# Crystals that contain silicon: elastic constant C13 and minimum direct gap

For 17 crystals that contain silicon I calculated the elastic constant C13 and minimum direct gap with PBE, running the calculations in the unnamed plane-wave code. The table lists the results. The column with the mean atomic mass comes from the formulas, not from the calculations.

<table>
<tr><th>crystal</th><th>structure</th><th>mean atomic mass (u)</th><th>C13 (GPa)</th><th>minimum direct gap (eV)</th></tr>
<tr><td>SiO2</td><td>P4_12_12</td><td>20.03</td><td>-5.75</td><td>5.5</td></tr>
<tr><td>ZrHfSi2O8</td><td>I-4m2</td><td>37.82</td><td>142.93</td><td>5.0</td></tr>
<tr><td>Mg2HfSiO6</td><td>R3</td><td>35.12</td><td>65.33</td><td>4.9</td></tr>
<tr><td>SiGeO4</td><td>I-4</td><td>27.45</td><td>22.33</td><td>4.7</td></tr>
<tr><td>Mg2SiGeO6</td><td>R3</td><td>24.53</td><td>70.43</td><td>4.6</td></tr>
<tr><td>Mg2SiSnO6</td><td>R3</td><td>29.14</td><td>65.12</td><td>3.5</td></tr>
<tr><td>Si3Ge3N8</td><td>P-6</td><td>29.59</td><td>92.36</td><td>3.0</td></tr>
<tr><td>SiC</td><td>P-6m2</td><td>20.05</td><td>29.91</td><td>2.8</td></tr>
<tr><td>Si5SnC6</td><td>P3m1</td><td>27.60</td><td>55.33</td><td>2.5</td></tr>
<tr><td>Li2CdSiSe4</td><td>I-4</td><td>58.78</td><td>28.34</td><td>2.4</td></tr>
<tr><td>Li2CdSiTe4</td><td>I-4</td><td>83.10</td><td>21.73</td><td>1.7</td></tr>
<tr><td>ZnHgSiSe4</td><td>I-4</td><td>87.13</td><td>26.70</td><td>1.3</td></tr>
<tr><td>ZrSiC2</td><td>P6_3mc</td><td>35.83</td><td>114.76</td><td>0.7</td></tr>
<tr><td>ZnSiN2</td><td>P3m1</td><td>30.37</td><td>76.71</td><td>0.6</td></tr>
<tr><td>Si14GeSn</td><td>P-42m</td><td>36.53</td><td>52.76</td><td>0.3</td></tr>
<tr><td>Si9Sn</td><td>I-4m2</td><td>37.15</td><td>52.23</td><td>0.3</td></tr>
<tr><td>Si4GeSn</td><td>P3m1</td><td>50.61</td><td>30.44</td><td>0.2</td></tr>
</table>

The elastic constant C13 ranges from -5.75 GPa for SiO2 up to 142.93 GPa for ZrHfSi2O8. Knowing the mean atomic mass of a crystal in this table tells little about its elastic constant C13. ZrHfSi2O8 and Si9Sn show how far apart the elastic constant C13 can be at nearly equal mean atomic mass: 37.82 u and 37.15 u for the mean atomic mass, 142.93 GPa and 52.23 GPa for the elastic constant C13.